# Worked example: mean nearest-neighbour distance and lattice parameter c of crystals of space group Pmm2 that contain selenium

Below are 7 crystals of space group Pmm2 that contain selenium. For each one the mean nearest-neighbour distance and lattice parameter c were calculated with r2SCAN+D3(BJ), using VASP 6.6.1.

```
crystal,mean nearest-neighbour distance (Å),c (Å)
VMo3Se8,2.5057,5.737
NbW3Se8,2.5370,5.784
NbMo3Se8,2.5369,5.794
Zn4Te3Se,2.5400,5.945
ZrTaW2Se8,2.5619,5.971
Zr3NbSe8,2.6662,6.293
Cd4Te3Se,2.7372,6.392
```

As a rule, the mean nearest-neighbour distance is larger in the crystals whose lattice parameter c is larger. The rule is not strict. NbMo3Se8 has a larger lattice parameter c than NbW3Se8 (5.794 Å against 5.784 Å). Yet its mean nearest-neighbour distance is smaller: 2.5369 Å against 2.5370 Å. Of all the crystals, Cd4Te3Se has the largest lattice parameter c. It is 6.392 Å. At the other end stands VMo3Se8, with 5.737 Å.